For 16 crystals that contain titanium, longitudinal speed of sound, volume per atom, Poisson's ratio and bulk modulus were calculated with PET-OMAD-S using UPET and are tabulated below.

\begin{tabular}{lrrrr}
\hline
crystal & longitudinal speed of sound (km/s) & volume per atom (Å³) & Poisson's ratio & bulk modulus (GPa) \\
\hline
Hf2Ti2C3N (R3m) & 7.029 & 10.9 & 0.2047 & 238.3 \\
TiAlAu (half-Heusler) & 5.189 & 18.4 & 0.2911 & 133.6 \\
TiS (WC type) & 7.889 & 14.3 & 0.1932 & 142.4 \\
ZrTiMo2Si4 (Pm) & 7.009 & 14.7 & 0.2642 & 175.8 \\
Zr2HfTiSi3Ge (Pm) & 5.974 & 16.8 & 0.2392 & 135.8 \\
Hf3Ti2TaN6 (C2/m) & 6.386 & 10.6 & 0.2744 & 279.7 \\
Hf3TiC4 (Pmmm) & 6.345 & 11.7 & 0.2183 & 233.9 \\
Ti5SeS3 (Cm) & 6.013 & 16.3 & 0.2554 & 95.2 \\
TiAlWSn3 (Cc) & 4.465 & 20.1 & 0.2992 & 104.5 \\
YTi3N4 (Pm-3m) & 9.074 & 10.6 & 0.2246 & 245.9 \\
ZrHfTi2Si4 (Pmmm) & 5.372 & 15.7 & 0.3469 & 125.2 \\
Ti3TaSi2Ge2 (Pmmm) & 5.265 & 15.2 & 0.3528 & 138.7 \\
Ti3TaSi3Ge (Pm) & 6.423 & 14.9 & 0.2426 & 151.8 \\
TiTa2WSi4Ge4 (C222) & 5.765 & 14.7 & 0.2275 & 165.0 \\
Ti3CN2 (P-3m1) & 9.633 & 9.5 & 0.2278 & 264.0 \\
TiTa2VSi4 (Pmm2) & 5.581 & 14.6 & 0.3438 & 172.8 \\
\hline
\end{tabular}

A higher longitudinal speed of sound tends to go with a smaller volume per atom, with some exceptions. Compared with Hf3Ti2TaN6, TiS has the higher longitudinal speed of sound (7.889 km/s against 6.386 km/s), yet its volume per atom of 14.3 Å³ is larger than the 10.6 Å³ of Hf3Ti2TaN6. The tendency fails for ZrTiMo2Si4 and Hf3TiC4 too: although the longitudinal speed of sound of ZrTiMo2Si4 (7.009 km/s) is higher than that of Hf3TiC4 (6.345 km/s), its volume per atom (14.7 Å³) is larger than that of Hf3TiC4 (11.7 Å³). Hf3Ti2TaN6 and Ti3TaSi3Ge have nearly the same longitudinal speed of sound (6.386 km/s and 6.423 km/s) but a clearly different volume per atom (10.6 Å³ and 14.9 Å³).